The table below covers 9 crystals of space group P4/mmm that contain arsenic. For each one it gives the elastic constant C11 and minimum optical phonon frequency as I computed them with MACE-MPA-0 in MACE.

| crystal | C11 (GPa) | min. optical phonon at Γ (cm⁻¹) |
|---|---|---|
| TiNbAsC | 315 | -221 |
| Li5MoAs2N | 86 | -162 |
| Mg4PbAs2P2 | 71 | -76 |
| ZrZn4Sb2As2 | 79 | 21 |
| RbMg4As2P | 67 | 27 |
| CsMg4As2P | 58 | 29 |
| Mg4As2Se | 92 | 32 |
| Mg4As2S | 91 | 36 |
| NaAs | 81 | 112 |

In this set, the minimum optical phonon frequency and the elastic constant C11 don't seem to be connected in any obvious way.

A negative frequency in this table stands for an imaginary one. Where I see one, I read it as a sign that the structure is not stable as it is.